**Calculated band gaps of crystals of space group Pm**

The table summarizes G0W0@r2SCAN results from VASP 6.6.1 for the band gaps of 8 crystals of space group Pm. The crystal structures had been relaxed beforehand with HSE06. Only the mean atomic mass is not computed here. It is fixed by the formula of each crystal.

| crystal | band gap (eV) | mean atomic mass (u) |
|---|---|---|
| GePbTe2 | 0.7 | 133.76 |
| Ga4SbAs3 | 0.6 | 78.18 |
| AlGa4In3As8 | 0.7 | 78.11 |
| ScAlGa4In2As8 | 1.0 | 73.74 |
| Sc2AlGa4InAs8 | 1.3 | 69.37 |
| Sc3AlGa4As8 | 1.5 | 65.01 |
| SiGe5N8 | 4.6 | 35.95 |
| Si5SnN8 | 5.1 | 26.51 |

- Broadly, crystals with a larger band gap tend to have a lower mean atomic mass.
- Not every crystal follows this pattern. Compare GePbTe2 and Ga4SbAs3, whose band gap values are 0.7 eV and 0.6 eV, respectively. Although the band gap of GePbTe2 is larger, its mean atomic mass (133.76 u) is higher than that of Ga4SbAs3 (78.18 u).
- Of all entries, Si5SnN8 shows the largest band gap, 5.1 eV, and Ga4SbAs3 the smallest, 0.6 eV.